Each row gives one of 6 crystals of space group P4/mcc. The columns hold the formation energy, density and lattice parameter a, as calculated with PBEsol in CP2K 2026.2.

```
crystal  formation energy (eV/atom)  density (g/cm³)  a (Å)
NbTe4                         -0.29            6.770   6.58
TaTe4                         -0.22            7.733   6.60
Nb4CoP                        -0.48            8.282   6.09
Hf4CoP                        -0.68           12.744   6.26
Ta4CoP                        -0.52           14.772   6.08
CoW4P                         -0.15           16.556   5.83
```

Sorting by density roughly sorts by lattice parameter a in the opposite direction. The match is not exact. TaTe4 and NbTe4 do not fit the tendency. The density is 7.733 g/cm³ for TaTe4 and 6.770 g/cm³ for NbTe4. The lattice parameter a is 6.60 Å for TaTe4 and 6.58 Å for NbTe4, so the lattice parameter a of TaTe4 is larger. Of all entries, TaTe4 shows the largest lattice parameter a (6.60 Å). The smallest lattice parameter a belongs to CoW4P (5.83 Å).